## Calculated maximum atomic spin moments of crystals that contain cobalt

The entries of the following table give the maximum atomic spin moments of 11 crystals that contain cobalt, as computed with PBE in FLEUR. All structures entering these calculations had previously been relaxed with PBEsol. The column for the mean atomic mass requires no calculation, as its values are determined by the chemical formula alone.

```
crystal     structure  mean atomic mass (u)  max. spin moment of an atom (μB)
FeCoNi           I4mm                    58                               2.5
Fe3Co2Ni7       P-4m2                    58                               2.8
Co6Ru            Cmcm                    65                               1.7
CoRh             Imma                    81                               1.8
MnFe2Co          Imma                    56                               2.5
Fe2CoNi          Cmmm                    57                               2.5
CoRu             P3m1                    80                               1.4
Cd2Co            Fddd                    95                               1.2
Co3Pd           P-3m1                    71                               2.0
FeCo3Ni3Pd       P4mm                    64                               2.7
Co6Ir           P-3m1                    78                               1.7
```

In these crystals, a larger maximum atomic spin moment generally goes along with a lower mean atomic mass. Comparing Fe3Co2Ni7 with MnFe2Co shows a departure from the tendency: Fe3Co2Ni7 has the larger maximum atomic spin moment (2.8 μB versus 2.5 μB) but the higher mean atomic mass (58 u versus 56 u). FeCo3Ni3Pd and Fe2CoNi also go against the tendency. Although the maximum atomic spin moment of FeCo3Ni3Pd is larger (2.7 μB compared with 2.5 μB for Fe2CoNi), its mean atomic mass of 64 u is higher than the 57 u found for Fe2CoNi. The 5 crystals that contain iron have a mean maximum atomic spin moment of 2.6 μB, while the mean for the remaining crystals is 1.6 μB.